We calculated the minimum direct gap, surface energy and electron affinity of 8 films with (100) faces with r2SCAN in GPAW 26.7.0, and the table summarizes the results.

```
crystal         crystal structure    film  minimum direct gap (eV)  surface energy (J/m²)  electron affinity (eV)
YSc2In3N6(100)               C2/m   7.0 Å                      2.1                  1.261                     2.8
Al2InP3(100)                 Imm2   5.9 Å                      1.0                  0.975                     4.8
SrHBr(100)                 P4/nmm   6.3 Å                      4.3                  0.555                     1.2
RbO(100)                     Immm  12.5 Å                      1.5                  0.456                     0.6
Ga2InSb3(100)               I-4m2   4.4 Å                      1.0                  0.426                     4.0
NaNO2(100)                   Imm2   8.9 Å                      2.8                  0.256                     3.1
B2Te5(100)                   I4/m   7.6 Å                      1.1                  0.194                     4.1
NaBF4(100)                   Cmcm   3.4 Å                      8.7                  0.174                     1.0
```

The minimum direct gap and the electron affinity tend to move in opposite directions here: a larger minimum direct gap usually comes with a smaller electron affinity. The trend does not hold for SrHBr(100) and RbO(100). The minimum direct gap is 4.3 eV for SrHBr(100) and 1.5 eV for RbO(100), while the electron affinity is 1.2 eV and 0.6 eV respectively, so the electron affinity of SrHBr(100) is larger. The electron affinity is largest for Al2InP3(100) (4.8 eV) and smallest for RbO(100) (0.6 eV).